Computed maximum atomic spin moment and degree of spin polarisation near the Fermi level for crystals of two elements

For 18 crystals of two elements, the maximum atomic spin moment and degree of spin polarisation near the Fermi level were calculated with PBEsol in FLEUR MaX-R8.1 and are given in the table. The geometries used here come from an earlier relaxation with r2SCAN. The mean atomic mass is not a result of the calculations but follows from the formula.

```
crystal   structure  max. spin moment of an atom (μB)  degree of spin polarisation (%)  mean atomic mass (u)
CrO2       P4_2/mnm                               1.8                            100.0                  28.0
TiN         WC type                               0.3                             24.3                  30.9
Fe2O3          R-3c                               3.2                             14.5                  31.9
MnB        I4_1/amd                               1.8                             25.2                  32.9
MnO        wurtzite                               4.3                             53.0                  35.5
CoSi           Pmmn                               0.5                              3.9                  43.5
Ti3Cu4       I4/mmm                               0.3                              1.2                  56.8
MnNi3        I4/mmm                               3.1                              0.4                  57.8
Mn3Ga    Cu3Au type                               2.8                              1.4                  58.6
CoNi3      P6_3/mmc                               1.8                             79.0                  58.8
CoNi3        I4/mmm                               1.8                             75.9                  58.8
InFe5          Cmmm                               2.6                             40.3                  65.7
LaFe5        P6/mmm                               2.4                             39.7                  69.7
InCo2      P6_3/mmc                               1.6                             74.6                  77.6
MnSb      NiAs type                               3.5                              0.8                  88.3
NiPd3          C2/c                               1.0                             60.7                  94.5
CoPd3      P6_3/mmc                               2.1                             73.3                  94.5
CoPt3    Cu3Au type                               2.0                             41.8                 161.0
```

The maximum atomic spin moment and the degree of spin polarisation near the Fermi level appear unrelated across these crystals. Crystals that contain manganese, 5 in number, have a mean degree of spin polarisation near the Fermi level of 16.2 %, while the rest average 48.4 %. The highest degree of spin polarisation near the Fermi level in the table belongs to CrO2, at 100.0 %, and the lowest to MnNi3, at 0.4 %.